Each row gives the calculated change in volume per atom and distance to the site's neighbours of one of 10 point defects in crystals that contain nickel (PET-OMat-S, UPET 0.3.1).

| crystal | crystal structure | defect | change in volume (%) | mean distance to neighbours (Å) |
|---|---|---|---|---|
| HfNi2Si2 | I4/mmm | Ti-doped, cell of 25 atoms | -0.8 | 2.96 |
| InNi | CsCl type | 25% Co | -0.2 | 2.72 |
| Fe2Ni3Pt3 | Pmm2 | 16.7% Pd | -0.2 | 2.67 |
| NiPt3SiGe3 | Pm | 8.33% Pd | 0.0 | 2.74 |
| Al4Ni3Pt | R3 | 12.5% Ga | 0.3 | 2.72 |
| FeNi3 | Cu3Au type | Cu-doped, cell of 32 atoms | 0.3 | 2.51 |
| FeNi | P4mm | 6.25% Al | 0.3 | 2.54 |
| Ni3Pd | P4/mmm | 12.5% Ag | 0.5 | 2.66 |
| MnFeCo3Ni3 | P-4m2 | 16.7% Cu | 0.7 | 2.50 |
| HfCoNiSi2 | I-4m2 | 20% Au | 2.8 | 2.43 |

Of all entries, Ti-doped HfNi2Si2 has the largest distance to the site's neighbours, at 2.96 Å, while HfCoNiSi2 with 20% Au has the smallest, at 2.43 Å. Where the change in volume per atom is larger, the distance to the site's neighbours tends to be smaller.

Ni3Pd with 12.5% Ag goes against this: its change in volume per atom is larger than that of Cu-doped FeNi3 (0.5 % against 0.3 %), yet its distance to the site's neighbours is larger (2.66 Å against 2.51 Å). For the 4 crystals that contain iron, the distance to the site's neighbours averages 2.55 Å. For the others it averages 2.71 Å.